This table holds 10 films that contain sulfur. For each one it gives the surface energy, ionisation energy and minimum direct gap, as calculated with PBE in PySCF.

```
crystal,crystal structure,film,surface energy (J/m²),ionisation energy (eV),minimum direct gap (eV)
La2SnS5(100),Pbam,4.0 Å,0.5,6.2,1.19
SnS2(001),Fd-3m,7.9 Å,0.3,6.1,0.91
Cd2SeS(11-20),P3m1,8.6 Å,0.3,6.0,1.72
ZnCd2S3(100),I-4m2,4.1 Å,0.3,5.9,2.29
AgBiS(010),Pnma,4.4 Å,0.2,5.2,0.62
Pb2SeS(11-20),R-3m,4.3 Å,0.2,4.8,1.82
Pb5SeS4(100),C2/m,18.5 Å,0.4,4.5,0.67
SnPb2S3(010),P2_1/m,6.3 Å,0.4,4.4,0.84
PbS(001),rock salt,15.0 Å,0.2,4.3,0.86
BaS(001),rock salt,12.9 Å,0.3,4.1,2.21
```

We see no clear link between the ionisation energy and the minimum direct gap in these data. ZnCd2S3(100) has the largest minimum direct gap in the table, 2.29 eV. AgBiS(010) has the smallest, 0.62 eV.